**Calculated density and mean nearest-neighbour distance, crystals that contain cobalt**

For 11 crystals that contain cobalt, the density and mean nearest-neighbour distance were calculated with LAK in VASP 6.6.1 and collected in the table below. Unlike the other columns, the mean atomic mass came directly from the formula of each crystal.

```
crystal	structure	mean atomic mass (u)	density (g/cm³)	mean nearest-neighbour distance (Å)
CoSbO3	P4mm	46	6.674	1.96
InCoF4	P-43m	42	3.993	1.96
LiCoO2	R-3m	24	4.933	1.98
Co2Ni3Si10	I4/mmm	38	4.930	2.31
Co3NiSi8	Pm-3m	38	4.981	2.31
CoNi4Si10	R-3m	38	4.870	2.31
CoPdSi2	Pmc2_1	55	6.875	2.32
CoGe	P2_13	66	8.773	2.37
CaCo2Ge2	I4/mmm	61	6.106	2.50
Al2CoRu	P4/mmm	53	7.017	2.53
TaCoIrRu	Pmmm	133	15.507	2.71
```

Where the density was higher, the mean nearest-neighbour distance was mostly larger too. CoSbO3 and Co2Ni3Si10 did not fit this. The density of CoSbO3 was higher (6.674 g/cm³ against 4.930 g/cm³), but its mean nearest-neighbour distance, 1.96 Å, was smaller than the 2.31 Å of Co2Ni3Si10.